### Films that contain zinc, calculated electron affinity, band gap, surface energy and ionisation energy

We calculated electron affinity, band gap, surface energy and ionisation energy for 12 films that contain zinc with LDA. Quantum ESPRESSO 7.5 was used for all runs. The results are listed below.

| crystal | crystal structure | film | electron affinity (eV) | band gap (eV) | surface energy (J/m²) | ionisation energy (eV) |
|---|---|---|---|---|---|---|
| ZnHg4Te5(100) | Imm2 | 4.5 Å | 3.77 | 1.398 | 0.25 | 5.168 |
| ZnHgTeSe(11-20) | R3m | 6.4 Å | 4.30 | 1.122 | 0.27 | 5.420 |
| ZnCd2Hg3Te6(010) | Cm | 6.7 Å | 4.06 | 1.338 | 0.29 | 5.403 |
| ZnCd2Te2S(010) | Imm2 | 4.3 Å | 3.96 | 1.187 | 0.36 | 5.142 |
| Zn4CdSe5(100) | I-4m2 | 4.0 Å | 3.74 | 2.030 | 0.43 | 5.773 |
| Zn5Se2S3(11-20) | R3m | 3.8 Å | 3.41 | 2.704 | 0.47 | 6.118 |
| ZnS(10-10) | wurtzite | 9.7 Å | 3.80 | 2.268 | 0.59 | 6.069 |
| Zn3SeS2(010) | Cc | 5.7 Å | 3.96 | 2.097 | 0.62 | 6.056 |
| MgZn4S5(11-20) | R3m | 5.7 Å | 3.76 | 2.385 | 0.69 | 6.143 |
| TiZnMoO6(010) | Cm | 5.5 Å | 5.32 | 2.139 | 0.82 | 7.455 |
| MgZnO2(11-20) | R3m | 4.8 Å | 3.76 | 2.036 | 1.43 | 5.794 |
| ZnGeN2(100) | Pna2_1 | 5.4 Å | 4.39 | 1.536 | 1.79 | 5.927 |

Of all crystals listed, ZnGeN2(100) has the highest surface energy (1.79 J/m²) and ZnHg4Te5(100) the lowest (0.25 J/m²). In most cases, the crystal with the higher surface energy also has the higher ionisation energy. Compare MgZnO2(11-20) with Zn5Se2S3(11-20). The surface energy is 1.43 J/m² for MgZnO2(11-20) and 0.47 J/m² for Zn5Se2S3(11-20). The ionisation energy is 5.794 eV for MgZnO2(11-20) and 6.118 eV for Zn5Se2S3(11-20), so MgZnO2(11-20) has the lower ionisation energy despite its higher surface energy. Of the crystals listed, 4 contain tellurium. Their mean surface energy is 0.29 J/m², against 0.85 J/m² for the others.